I calculated the minimum optical phonon frequency and density of 11 crystals of space group I-4m2 that contain oxygen with MACE-MPA-0, using MACE, and collected the results in the table below.

| crystal | min. optical phonon at Γ (cm⁻¹) | density (g/cm³) |
|---|---|---|
| LuScTa2O8 | -73.52 | 7.068 |
| HfNbO4 | 77.09 | 6.740 |
| TaNbGa2O8 | 127.95 | 6.575 |
| Ta2Al3N3O4 | -290.59 | 6.349 |
| HfNbSiGeO8 | 134.61 | 6.106 |
| CdCo2O3 | 70.20 | 5.633 |
| NbSi2BiO8 | 115.39 | 5.602 |
| SnAsO4 | -44.96 | 5.315 |
| SnSiO4 | -80.61 | 5.035 |
| ScNbO4 | -68.89 | 4.080 |
| TiVO4 | 26.43 | 3.877 |

Across this table, the minimum optical phonon frequency shows no clear dependence on the density. The 5 crystals that contain niobium have a mean minimum optical phonon frequency of 77.23 cm⁻¹, the others one of -65.51 cm⁻¹.

Negative values in the frequency column are imaginary frequencies. They show that the structure, as given, is not stable.